For 6 crystals of two elements, the Poisson's ratio, shear modulus, formation energy and bulk modulus were calculated with rev-vdW-DF2, using Quantum ESPRESSO, and are collected in the table that follows.

| crystal | structure | Poisson's ratio | shear modulus (GPa) | formation energy (eV/atom) | bulk modulus (GPa) |
|---|---|---|---|---|---|
| WS2 | Pa-3 | 0.3268 | 60 | -0.327 | 152.94 |
| SiSe2 | CdI2 type | 0.2257 | 26 | -0.358 | 38.36 |
| GaP | P-6m2 | 0.2685 | 23 | 0.044 | 42.32 |
| SnS | NiAs type | 0.3134 | 22 | -0.491 | 50.44 |
| TlI | CsCl type | 0.3003 | 10 | -0.850 | 20.66 |
| HgCl | I4/mmm | 0.3431 | 7 | -0.640 | 21.31 |

Among these crystals, GaP has the highest formation energy and TlI the lowest. A higher formation energy is generally accompanied by a higher shear modulus in this table. One exception is GaP. Its formation energy of 0.044 eV/atom exceeds the -0.327 eV/atom of WS2, while its shear modulus, at 23 GPa, is lower than that of WS2, at 60 GPa.